Calculations with LDA in VASP provide the minimum direct gap and electron affinity of the 7 sheets that contain sulfur shown in the table below. Relaxation of the crystal structures was carried out in advance with rev-vdW-DF2.

\begin{tabular}{lrrr}
\hline
crystal & form & minimum direct gap (eV) & electron affinity (eV) \\
\hline
Ge2SeS & single layer & 1.266 & 3.6 \\
GeSnS3 & 2 layers & 1.414 & 4.3 \\
GeS & 2 layers & 1.376 & 3.8 \\
PdS2 & single layer & 1.608 & 4.6 \\
GePbS3 & 2 layers & 1.780 & 4.3 \\
Ge4SeS3 & single layer & 1.162 & 3.7 \\
Ge4Te2SeS & 2 layers & 0.655 & 4.1 \\
\hline
\end{tabular}

A larger electron affinity is, for the most part, accompanied by a larger minimum direct gap. Ge4Te2SeS departs from this trend. Its electron affinity is larger than that of Ge2SeS (4.1 eV against 3.6 eV), yet its minimum direct gap is smaller (0.655 eV against 1.266 eV).